**Minimum direct gap and electron affinity of films with (11-20) faces**

The table lists the minimum direct gap and electron affinity of 11 films with (11-20) faces, calculated with RPBE in GPAW 26.7.0. Relaxation of the structures was done separately, with PBE.

| crystal | crystal structure | film | minimum direct gap (eV) | electron affinity (eV) |
|---|---|---|---|---|
| GaCuPCl(11-20) | R3m | 3.9 Å | 2.3 | 3.273 |
| Li2ClF(11-20) | P3m1 | 7.1 Å | 5.6 | 1.559 |
| InCuSeS(11-20) | R3m | 8.0 Å | 0.4 | 4.080 |
| Cd2AsCl(11-20) | P3m1 | 9.0 Å | 0.9 | 4.148 |
| MgCd2Te3(11-20) | P3m1 | 4.7 Å | 2.5 | 3.018 |
| ZnCdSe2(11-20) | R3m | 16.8 Å | 1.3 | 4.293 |
| ZnCdO2(11-20) | P3m1 | 6.9 Å | 1.0 | 4.683 |
| ZnBeSe2(11-20) | P3m1 | 5.8 Å | 2.9 | 2.991 |
| AlGaB2N4(11-20) | P3m1 | 7.2 Å | 2.1 | 2.804 |
| LaLuO3(11-20) | – | 8 Å, La at the surface | 2.8 | 1.334 |
| ScInN2(11-20) | – | 7 Å, Sc at the surface | 1.4 | 2.308 |

At 5.6 eV, the minimum direct gap of Li2ClF(11-20) is the largest in the table. At 0.4 eV, that of InCuSeS(11-20) is the smallest. A larger minimum direct gap tends to go with a smaller electron affinity. Compare MgCd2Te3(11-20) with ScInN2(11-20): minimum direct gap 2.5 eV against 1.4 eV, electron affinity 3.018 eV against 2.308 eV. The minimum direct gap of MgCd2Te3(11-20) is larger, and still its electron affinity is larger.